This table covers Fermi velocity, density of states near the Fermi level, lattice parameter a and formation energy for 10 crystals with the half-Heusler structure. The numbers come from calculations. They were run in VASP 6.6.1 with PBEsol.

```
crystal  mean Fermi velocity (×10⁵ m/s)  DOS within 0.2 eV of the Fermi level (states/eV per atom)  a (Å)  formation energy (eV/atom)
NiReP                              2.14                                                        1.0   5.46                       0.530
ZnHgP                              7.04                                                        0.6   6.21                       0.267
AlCoRu                             2.42                                                        0.7   5.65                       0.251
InAgSn                             9.73                                                        0.3   6.73                       0.116
AlNiCu                             7.20                                                        0.5   5.50                       0.040
NiMoSi                             2.07                                                        1.1   5.54                      −0.009
CoWSi                              2.25                                                        1.4   5.50                      −0.140
MnGaPt                             3.02                                                        1.0   5.90                      −0.200
InAuSn                            10.86                                                        0.3   6.60                      −0.209
HfPtSn                             6.38                                                        0.6   6.42                      −0.256
```

The top value of the lattice parameter a belongs to InAgSn: 6.73 Å. The bottom value belongs to NiReP: 5.46 Å. The Fermi velocity and the lattice parameter a tend to rise together. A higher Fermi velocity usually comes with a larger lattice parameter a. Some crystals may not follow.

An exception is AlNiCu compared with MnGaPt. Its Fermi velocity is higher: 7.20 ×10⁵ m/s versus 3.02 ×10⁵ m/s. Its lattice parameter a is smaller: 5.50 Å versus 5.90 Å. 3 of the crystals contain tin. Their mean lattice parameter a is 6.58 Å. For the others it is 5.68 Å.